**Mean nearest-neighbour distance, density and formation energy across crystals of space group P-6m2**

For 13 crystals of space group P-6m2, the mean nearest-neighbour distance, density and formation energy were computed at the MACE-MPA-0+D3(BJ) level with MACE 0.3.16. The table gives the results. Mean atomic masses are taken from the formulas and do not depend on the calculations.

| crystal | mean nearest-neighbour distance (Å) | density (g/cm³) | formation energy (eV/atom) | mean atomic mass (u) |
|---|---|---|---|---|
| LuSc2AlO6 | 2.008 | 5.399 | −3.51 | 38.79 |
| AlGaAg2O4 | 2.007 | 6.670 | −1.77 | 47.06 |
| Y4As2O3 | 2.448 | 5.371 | −2.40 | 61.50 |
| GaSe | 2.449 | 5.022 | −0.60 | 74.35 |
| Ga2SeS | 2.404 | 4.420 | −0.66 | 62.62 |
| MgAl2SiO6 | 1.800 | 3.465 | −2.72 | 20.23 |
| MgZnO2 | 2.003 | 4.480 | −2.20 | 30.42 |
| Al2TeSe | 2.532 | 3.965 | −0.46 | 65.13 |
| ZrSiO4 | 1.710 | 2.128 | −3.04 | 30.55 |
| MgSc2SnO6 | 2.007 | 4.522 | −2.84 | 32.89 |
| MgGa2SiO6 | 1.848 | 4.655 | −2.20 | 28.78 |
| Sc2CdSnO6 | 2.062 | 5.197 | −2.40 | 41.70 |
| Sc2AlBiO6 | 2.042 | 5.398 | −2.77 | 42.19 |

The mean nearest-neighbour distance and the mean atomic mass tend to move together. Where the mean nearest-neighbour distance is larger, the mean atomic mass is mostly higher too. MgGa2SiO6 and ZrSiO4 go against this tendency. MgGa2SiO6 has the larger mean nearest-neighbour distance (1.848 Å against 1.710 Å), yet its mean atomic mass, 28.78 u, is lower than that of ZrSiO4, 30.55 u. A further exception is Sc2CdSnO6: its mean nearest-neighbour distance of 2.062 Å is larger than the 2.007 Å of AlGaAg2O4, yet its mean atomic mass (41.70 u) is lower than that of AlGaAg2O4 (47.06 u). At the top of the mean nearest-neighbour distance range stands Al2TeSe with 2.532 Å. At the bottom stands ZrSiO4 with 1.710 Å.